Crystals of three elements: net spin moment per atom and band gap

Here are 8 crystals of three elements with their net spin moment per atom and band gap. The values come from HSE06 calculations run in VASP 6.6.1. Before these calculations, the structures had been relaxed with PBE. The mean atomic mass is simply taken from each formula and isn't part of the calculated results.

| crystal | structure | net moment per atom (μB) | mean atomic mass (u) | band gap (eV) |
|---|---|---|---|---|
| KVH3 | cubic perovskite | 0.000 | 19 | 4.2 |
| CaRuO3 | I4/mcm | 0.400 | 38 | 0.0 |
| YNiO3 | Pnma | 0.200 | 39 | 0.0 |
| K3Mn2Cl7 | I4/mmm | 0.833 | 40 | 4.1 |
| BaMnO3 | P6_3/mmc | 0.600 | 48 | 2.9 |
| IrWO5 | Amm2 | 0.158 | 65 | 0.0 |
| RuBiO3 | R3m | 0.198 | 72 | 0.0 |
| Cs2ReCl6 | Fm-3m | 0.333 | 74 | 3.0 |

Mean atomic mass and band gap show no clear connection in this set of crystals.